Values of band gaps for 7 crystals of space group Pmm2. They were calculated in the unnamed code with HSEsol. Relaxation of the structures was done earlier, with r2SCAN+rVV10. The mean atomic mass is given for reference. It follows directly from the formula.

```
crystal     mean atomic mass (u)  band gap (eV)
MgSn5O6                    59.49            0.4
MgGeSn4O6                  55.65            0.6
HfTi2GeS8                  50.28            0.9
MgGe3Sn2O6                 47.97            1.3
MgGe4SnO6                  44.13            1.0
MgGe5O6                    40.29            1.2
HfTi2GeO8                  39.57            3.8
```

A larger band gap mostly goes with a lower mean atomic mass in this table. MgGe3Sn2O6 goes against this: its band gap is larger than that of MgGe4SnO6 (1.3 eV against 1.0 eV), yet its mean atomic mass is higher (47.97 u against 44.13 u). The 4 crystals that contain tin have a mean band gap of 0.8 eV. The others have a mean band gap of 2.0 eV. The largest band gap is that of HfTi2GeO8, at 3.8 eV. The smallest band gap is that of MgSn5O6, at 0.4 eV.